For 12 crystals that contain tellurium, the band gaps were calculated with HSE06@PBE using GPAW 26.7.0 and are given below. Prior to these calculations, the structures were relaxed with r2SCAN+D3(BJ). Unlike the other columns, the mean atomic mass is derived directly from the formula rather than calculated.

| crystal | structure | band gap (eV) | mean atomic mass (u) |
|---|---|---|---|
| GaTeCl | Pnnm | 3.02 | 78 |
| As4TeSeS4 | Imm2 | 2.14 | 63 |
| Al8Te4Se3S | P3m1 | 1.58 | 62 |
| WTeSe | Pm | 1.27 | 130 |
| In6Te2Se3S | Cm | 1.01 | 101 |
| Ga3InTe2SeS | Cm | 0.78 | 86 |
| Mo2TeSe3 | P-6m2 | 0.76 | 93 |
| GaInTe2 | P6_3mc | 0.74 | 110 |
| Sb4Te2Se3S | Cm | 0.70 | 101 |
| Bi5SbTe7Se2 | P3m1 | 0.34 | 148 |
| Sb4Te5Se | Cm | 0.34 | 120 |
| BiSb3Te3S3 | Cm | 0.32 | 105 |

A larger band gap is in general accompanied by a lower mean atomic mass. The tendency is not followed by WTeSe and Sb4Te2Se3S. Although the band gap of WTeSe is larger (1.27 eV against 0.70 eV), its mean atomic mass is higher than that of Sb4Te2Se3S (130 u against 101 u). The largest band gap in the table is found for GaTeCl (3.02 eV), the smallest for BiSb3Te3S3 (0.32 eV).